# Calculated Young's modulus, Poisson's ratio and elastic constant C12, crystals of space group P-6m2 that contain molybdenum

The Young's modulus, Poisson's ratio and elastic constant C12 given here for 16 crystals of space group P-6m2 that contain molybdenum came from PET-OMat-S calculations run in UPET 0.3.1.

| crystal | Young's modulus (GPa) | Poisson's ratio | C12 (GPa) |
|---|---|---|---|
| W2MoC3 | 616 | 0.220 | 197.5 |
| NbMo3N4 | 530 | 0.244 | 213.7 |
| VMoN2 | 494 | 0.263 | 194.4 |
| Nb5MoN6 | 432 | 0.276 | 229.3 |
| NbCo6Mo | 292 | 0.282 | 169.3 |
| WMoSb2 | 189 | 0.283 | 91.3 |
| Co4WMo | 274 | 0.284 | 130.4 |
| TiMoSi2 | 202 | 0.289 | 123.4 |
| CoRu2Mo | 286 | 0.290 | 163.7 |
| Ru3MoSi4 | 254 | 0.293 | 100.1 |
| Co9Mo | 212 | 0.311 | 166.4 |
| Ir9Mo | 347 | 0.320 | 206.9 |
| W3Mo2N5 | 348 | 0.335 | 210.1 |
| WMoN2 | 350 | 0.336 | 206.2 |
| Al9CdFeMo | 47 | 0.366 | 80.9 |
| Ni2CuMo | 128 | 0.382 | 185.4 |

A higher Young's modulus tended to go with a higher elastic constant C12 in this table. Not every pair followed it. Co4WMo had a higher Young's modulus than Ni2CuMo (274 GPa against 128 GPa), but an elastic constant C12 of 130.4 GPa, which was lower than the 185.4 GPa of Ni2CuMo. At the two ends of the range of Young's modulus stood W2MoC3 with 616 GPa and Al9CdFeMo with 47 GPa. Of the crystals in the table, 5 contain nitrogen. Their mean Young's modulus was 431 GPa, against 259 GPa for the others.